We calculate the Debye temperature, effective hole mass and shear modulus of 15 crystals that contain sulfur with PBEsol, using VASP, and collect the results in the table below.

| crystal | elastic Debye temperature (K) | hole mass (mₑ) | shear modulus (GPa) |
|---|---|---|---|
| Si2CSO (Cc) | 604 | 1.63 | 52.54 |
| Li4SeS (R-3m) | 460 | 0.62 | 29.79 |
| Sr3CaS4 (Pm-3m) | 359 | 0.49 | 36.00 |
| MgZn5S6 (Pmm2) | 348 | 0.40 | 30.24 |
| MgZn4S5 (I-4) | 348 | 0.41 | 29.71 |
| Na3Y2InS6 (C2/m) | 345 | 0.55 | 30.04 |
| Ca2TeS (P4/mmm) | 319 | 0.33 | 30.99 |
| Al2SeS2 (Imm2) | 311 | 0.76 | 20.65 |
| LuVS4 (I4_1/amd) | 273 | 1.00 | 23.12 |
| MgPb2S3 (P-3m1) | 263 | 0.22 | 32.69 |
| MgCdS2 (P3m1) | 259 | 0.50 | 17.26 |
| Zn3Cd2Se2S3 (R3m) | 255 | 0.28 | 22.99 |
| Zn2Cd2Se3S (Pm) | 227 | 0.24 | 20.63 |
| BeCd2Te2S (I-4m2) | 220 | 0.24 | 21.04 |
| Cd5TeSe2S2 (I-4m2) | 188 | 0.16 | 15.61 |

Crystals with a higher Debye temperature mostly have a larger effective hole mass as well. A case that does not fit is the comparison of Sr3CaS4 (Debye temperature 359 K, effective hole mass 0.49 mₑ) with LuVS4 (Debye temperature 273 K, effective hole mass 1.00 mₑ), where the higher Debye temperature is accompanied by a smaller effective hole mass. The 5 crystals that contain cadmium have a mean effective hole mass of 0.28 mₑ, and the others have one of 0.64 mₑ.

These results say nothing about whether all the crystals can be made. Some of them have never left the page.